**Point defects in crystals that contain tin: computed distance to the site's neighbours and change in volume per atom**

The distance to the site's neighbours and change in volume per atom of 10 point defects in crystals that contain tin, calculated at the PBEsol level with the unnamed code, are listed in the table.

| crystal | crystal structure | defect | mean distance to neighbours (Å) | change in volume (%) |
|---|---|---|---|---|
| Sn3P2N2 | P2_1/m | C-doped, cell of 28 atoms | 2.3708 | -3.156 |
| Cu4SnP10 | R3m | O-doped, cell of 30 atoms | 2.3302 | -2.019 |
| Sr3SnO | Pm-3m | P-doped, cell of 35 atoms | 3.5657 | -1.414 |
| Ge4Sn2Te3Se3 | Cm | 11.1% Sb | 2.9437 | -0.656 |
| Si12Ge3Sn | Cm | Al-doped, cell of 48 atoms | 2.4262 | 0.501 |
| CdCuAgSnSe4 | I-4 | Cl-doped, cell of 40 atoms | 2.6851 | 0.519 |
| Ti3SnO8 | Immm | 3.12% N | 2.0401 | 0.643 |
| Mg2SnS3 | P-3m1 | Br-doped, cell of 54 atoms | 2.9244 | 0.947 |
| Si7Sn3 | R3m | 14.3% As | 2.4354 | 1.315 |
| Ba2SnO4 | I4/mmm | Se-doped, cell of 35 atoms | 2.4872 | 5.750 |

For the crystals considered here, change in volume per atom and distance to the site's neighbours vary largely independently of each other. The largest change in volume per atom is found for Se-doped Ba2SnO4 (5.750 %), the smallest for C-doped Sn3P2N2 (-3.156 %).